Here we look at 8 sheets that contain sulfur. For each one, the table gives the ionisation energy and minimum direct gap, calculated with PBE using Quantum ESPRESSO 7.5. Before these calculations, the crystal structures had been relaxed with PBE+D3(BJ).

| crystal | form | ionisation energy (eV) | minimum direct gap (eV) |
|---|---|---|---|
| Hf3Te2SeS3 | single layer | 4.9 | 0.97 |
| MoS2 | turned 180°, S over Mo | 5.4 | 1.75 |
| PtS2 | 2 layers | 5.5 | 1.20 |
| WS2 | single layer | 5.7 | 1.92 |
| HfSeS | single layer | 5.7 | 1.69 |
| MoSeS | 2 layers | 5.8 | 1.62 |
| Hf2TiS6 | 2 layers | 6.1 | 0.53 |
| HfS2 | single layer | 6.4 | 2.16 |

The ionisation energy and the minimum direct gap show no clear connection in these results.